### Band gaps across crystals of 5 elements

For 18 crystals of 5 elements I calculated the band gaps with LDA, using GPAW, and collected the results in the table below. Before these calculations, the structures had been relaxed with a different method, PBEsol. Unlike the other columns, the mean atomic mass is simply worked out from the formula.

| crystal | band gap (eV) | mean atomic mass (u) |
|---|---|---|
| K2BiPCO7 (P2_1/m) | 3.83 | 36.85 |
| ZnCdC4S4N4 (I-4) | 3.37 | 29.29 |
| CsKScAgCl6 (P4/nmm) | 3.02 | 53.75 |
| MgZnSiSnO6 (R3) | 2.83 | 33.25 |
| BaSrHfTiO6 (P4_2/mmc) | 2.35 | 54.73 |
| Zr2TiSnPb4O12 (I4mm) | 2.25 | 68.49 |
| Sc3AlGaInN6 (Cm) | 1.23 | 35.87 |
| AlGa6InAs2P6 (P1) | 1.17 | 55.99 |
| Mg6Zn4CdHgO12 (P1) | 1.13 | 38.01 |
| AlGaIn2AsP3 (Cm) | 0.89 | 61.77 |
| ZnCdGePbO6 (R3) | 0.52 | 55.36 |
| KLiTaNbS6 (R3) | 0.52 | 51.23 |
| Zn8Cd2TeSeS8 (Pm) | 0.46 | 60.55 |
| SiGeSnPb2C3 (P1) | 0.19 | 83.73 |
| Mg2Ag4Ge2Te7S (P1) | 0.00 | 96.91 |
| MnFe2CoNi2Pd2 (Pmmm) | 0.00 | 69.47 |
| Sc3Ta3AlGaN2 (Amm2) | 0.00 | 80.24 |
| Ti2TaNi2PdGe3 (Amm2) | 0.00 | 79.82 |

On the whole, band gap and mean atomic mass move in opposite directions here. Where the band gap is larger, the mean atomic mass is usually lower. For Zr2TiSnPb4O12 and KLiTaNbS6, the band gap is 2.25 eV and 0.52 eV, and the mean atomic mass is 68.49 u and 51.23 u. Here the crystal with the larger band gap has the higher mean atomic mass, against the tendency.